The volume per atom and band gap of crystals of space group R3m

This table covers 10 crystals of space group R3m. For each, the volume per atom and band gap were computed with r2SCAN+D3(BJ). The unnamed code was used.

| crystal | volume per atom (Å³) | band gap (eV) |
|---|---|---|
| TiTe2 | 27.6 | 0.00 |
| TaSe2 | 22.1 | 0.00 |
| ScGaTeSe2 | 24.4 | 0.00 |
| ZrSe2 | 25.5 | 0.19 |
| Bi4TeSe5 | 29.9 | 0.48 |
| InTe | 36.0 | 0.77 |
| TiO2 | 11.3 | 0.91 |
| Rb4CdAsP | 40.8 | 0.93 |
| Cs4CdAsP | 45.9 | 0.97 |
| K4CdAsP | 36.2 | 1.11 |

No steady rise or fall in band gap is found down the group: K4CdAsP 1.11 eV, Rb4CdAsP 0.93 eV, Cs4CdAsP 0.97 eV. Only one element is changed. Crystals with a larger band gap mostly have a larger volume per atom as well. This is a tendency, not a strict rule. TiO2 is an exception. Its band gap is larger than that of TiTe2 (0.91 eV against 0.00 eV). Yet its volume per atom, 11.3 Å³, is smaller than that of TiTe2, 27.6 Å³. A mean band gap of 1.00 eV is obtained for the 3 crystals that contain cadmium. The remaining crystals give 0.34 eV.